**A table of crystals that contain silicon with their minimum direct gap and formation energy**

The following table collects the minimum direct gap and formation energy for 11 crystals that contain silicon. Every entry comes from a calculation with PBE in CP2K.

| crystal | minimum direct gap (eV) | formation energy (eV/atom) |
|---|---|---|
| Y2Si3P4O3 (P-42_1m) | 1.677 | -1.49 |
| Mg2ZrSiO6 (R3) | 4.654 | -2.82 |
| Si6PbC7 (I-4m2) | 1.042 | 0.07 |
| SnSiO4 (Ima2) | 2.252 | -1.83 |
| ZnCdSi2O6 (R3) | 2.951 | -1.98 |
| SiGeO4 (Imm2) | 3.761 | -2.03 |
| SiCO4 (P4/nbm) | 1.057 | -0.82 |
| TiSiO4 (C222_1) | 3.821 | -2.92 |
| BaTiSi3O9 (P-6c2) | 3.093 | -2.91 |
| SiO2 (P1) | 6.244 | -2.67 |
| Si5GeC6 (P31m) | 2.582 | -0.15 |

If we sort by formation energy, Si6PbC7 comes out on top with 0.07 eV/atom and TiSiO4 ends up last with -2.92 eV/atom. Here the two properties run against each other: where the minimum direct gap is larger, the formation energy is usually lower.

An exception appears with SiO2 and TiSiO4. Although SiO2 has the larger minimum direct gap (6.244 eV against 3.821 eV), its formation energy of -2.67 eV/atom is higher than the -2.92 eV/atom of TiSiO4. The same kind of exception turns up again for Si5GeC6 and Y2Si3P4O3. Here Si5GeC6 has the larger minimum direct gap, 2.582 eV against 1.677 eV for Y2Si3P4O3, yet its formation energy of -0.15 eV/atom is higher than the -1.49 eV/atom found for Y2Si3P4O3. Splitting the table helps here. The 3 crystals that contain carbon average -0.30 eV/atom in formation energy, while the rest average -2.33 eV/atom.